**Calculated maximum gap near the Fermi level and change in volume per atom of point defects in crystals that contain oxygen**

The table lists the calculated maximum gap near the Fermi level and change in volume per atom of 18 point defects in crystals that contain oxygen, obtained with PBE in VASP.

| crystal | crystal structure | defect | max. gap near the Fermi level (eV) | change in volume (%) |
|---|---|---|---|---|
| PbTiO3 | P4mm | 16.7% Ag | 2.092 | -1.216 |
| LuYO3 | P3m1 | Hf-doped, cell of 30 atoms | 4.067 | -0.930 |
| Ba2ZrHfO6 | Fm-3m | Sr-doped, cell of 40 atoms | 3.325 | -0.541 |
| HfSiO4 | Cmmm | Sc-doped, cell of 24 atoms | 2.090 | -0.158 |
| Ti3VO8 | Pm | Cl-doped, cell of 24 atoms | 2.291 | 0.491 |
| Zr3HfO8 | Amm2 | 6.25% N | 2.827 | 0.697 |
| Sr2ZrHfO6 | I4/m | F-doped, cell of 30 atoms | 3.960 | 0.977 |
| TiSnO4 | I-4m2 | In-doped, cell of 30 atoms | 2.213 | 1.077 |
| BaZrO3 | P4/mmm | 8.33% Cl, +1.5% biaxial strain in the (001) plane | 2.756 | 1.241 |
| Ba2TiSnO6 | Fm-3m | Pb-doped, cell of 40 atoms | 1.444 | 1.399 |
| Cu2PbO2 | C2/c | 25% Zn | 0.361 | 1.473 |
| ZrTiO4 | I-4m2 | Y-doped, cell of 30 atoms | 2.306 | 2.028 |
| W3MoO12 | P4 | Nb-doped, cell of 32 atoms | 0.251 | 2.687 |
| SiGeN2O | Cm | 16.7% Bi | 2.183 | 2.797 |
| KNbO3 | R3m | 4.76% Cl | 1.613 | 3.068 |
| TiSiO4 | C2 | 25% N, +0.5% biaxial strain in the (110) plane | 2.681 | 3.257 |
| Al2O3 | R-3c | Cd-doped, cell of 40 atoms | 4.716 | 3.486 |
| SiO2 | rutile | 6.25% F | 3.967 | 4.757 |

Of the crystals listed, SiO2 with 6.25% F has the largest change in volume per atom (4.757 %) and PbTiO3 with 16.7% Ag the smallest change in volume per atom (-1.216 %). The maximum gap near the Fermi level of these crystals shows no clear dependence on their change in volume per atom. Averaged over the 4 crystals that contain hafnium, the change in volume per atom is 0.244 %, compared with 1.830 % for the rest.